Each of the 6 point defects in crystals that contain zirconium in the table was calculated with HSE06@PBE in GPAW, and the rows give the resulting maximum atomic spin moment and maximum gap near the Fermi level. The geometries come from a prior relaxation with PBE, a method other than the one used for the properties.

| crystal | crystal structure | defect | max. spin moment of an atom (μB) | max. gap near the Fermi level (eV) |
|---|---|---|---|---|
| ZrSiO4 | I4_1/a | Ta-doped, cell of 24 atoms | 0.732 | 3.9 |
| ZrO2 | I4_1/amd | Zr vacancy, cell of 29 atoms | 0.386 | 3.4 |
| ZrP2O7 | Pa-3 | Cl-doped, cell of 40 atoms | 0.226 | 3.7 |
| ZrHfO4 | C2/m | 25% Sb | 0.223 | 3.1 |
| Zr3N2O3 | Cmc2_1 | 12.5% C | 0.185 | 2.2 |
| ZrSi5N8 | I-4 | N interstitial, cell of 29 atoms | 0.151 | 1.7 |

The maximum atomic spin moment and the maximum gap near the Fermi level move mostly in the same direction: a larger maximum atomic spin moment usually goes with a larger maximum gap near the Fermi level. The maximum atomic spin moment of the Zr vacancy in ZrO2 is larger than that of Cl-doped ZrP2O7, 0.386 μB compared with 0.226 μB, and still its maximum gap near the Fermi level is smaller: 3.4 eV for the Zr vacancy in ZrO2, 3.7 eV for Cl-doped ZrP2O7. The maximum atomic spin moment spans from 0.151 μB for the N interstitial in ZrSi5N8 to 0.732 μB for Ta-doped ZrSiO4.